**Calculated distance to the site's neighbours and change in volume per atom of chlorine-doped crystals that contain selenium**

The table below lists the distance to the site's neighbours and change in volume per atom of 13 chlorine-doped crystals that contain selenium, all of which were calculated with r2SCAN in the unnamed plane-wave code.

```
crystal	crystal structure	defect	mean distance to neighbours (Å)	change in volume (%)
Ti5Se4	I4/m	Cl-doped, cell of 27 atoms	2.5848	-0.929
HfGeSe	P4/nmm	Cl-doped, cell of 48 atoms	2.8755	-0.047
BaScCuSe3	Cmcm	Cl-doped, cell of 36 atoms	2.8311	0.161
La2SeS	P4/mmm	Cl-doped, cell of 32 atoms	3.1206	0.165
La4Se3S	Pm-3m	Cl-doped, cell of 32 atoms	3.1791	0.267
Mg2GaCuSe4	I-42m	Cl-doped, cell of 40 atoms	2.6957	0.953
ZnAlInSe4	I-4	Cl-doped, cell of 35 atoms	2.6287	0.981
Zn2GaAgSe4	I-42m	Cl-doped, cell of 32 atoms	2.6590	1.183
Cd3TeSe2	Cmc2_1	Cl-doped, cell of 36 atoms	2.8341	1.247
HgSe	zinc blende	Cl-doped, cell of 32 atoms	2.9424	1.344
Bi2Se	P-3m1	Cl-doped, cell of 36 atoms	3.3055	1.471
Cd5SeS4	R3m	Cl-doped, cell of 30 atoms	2.7846	2.114
Cd3SeS2	P3m1	Cl-doped, cell of 24 atoms	2.7842	2.453
```

The distance to the site's neighbours and the change in volume per atom do not appear to be connected in any clear way for these crystals.